**Calculated mean nearest-neighbour distance and Fermi velocity for crystals of space group P-6m2**

Here we compare mean nearest-neighbour distance and Fermi velocity for 7 crystals of space group P-6m2. The values come from calculations with PBEsol, run in Quantum ESPRESSO 7.5. The mean atomic mass is not a calculated result. It follows from the formula.

```
crystal  mean nearest-neighbour distance (Å)  mean atomic mass (u)  mean Fermi velocity (×10⁵ m/s)
VMoN2                                   2.08                 43.73                            3.81
Ni2AsBr                                 2.45                 68.05                            3.34
Al3Ir                                   2.62                 68.29                            5.95
In2CuAg                                 2.78                100.26                            9.83
Cd2AsCl                                 2.81                 83.80                            4.18
Cd2AsBr                                 2.84                 94.91                            4.59
Cd2AsI                                  2.89                106.66                            5.17
```

The highest Fermi velocity belongs to In2CuAg (9.83 ×10⁵ m/s). The lowest Fermi velocity belongs to Ni2AsBr (3.34 ×10⁵ m/s). Crystals with a higher mean atomic mass mostly have a higher Fermi velocity as well. The trend is not strict. Cd2AsBr goes against this. Its mean atomic mass is higher than that of Al3Ir, 94.91 u against 68.29 u. Yet its Fermi velocity is lower: 4.59 ×10⁵ m/s against 5.95 ×10⁵ m/s. Here is a group series: Cd2AsCl 4.18 ×10⁵ m/s, Cd2AsBr 4.59 ×10⁵ m/s, Cd2AsI 5.17 ×10⁵ m/s. The Fermi velocity increases from each crystal to the next. A similar mean atomic mass does not mean a similar Fermi velocity. Ni2AsBr and Al3Ir show this: 68.05 u and 68.29 u, but 3.34 ×10⁵ m/s and 5.95 ×10⁵ m/s.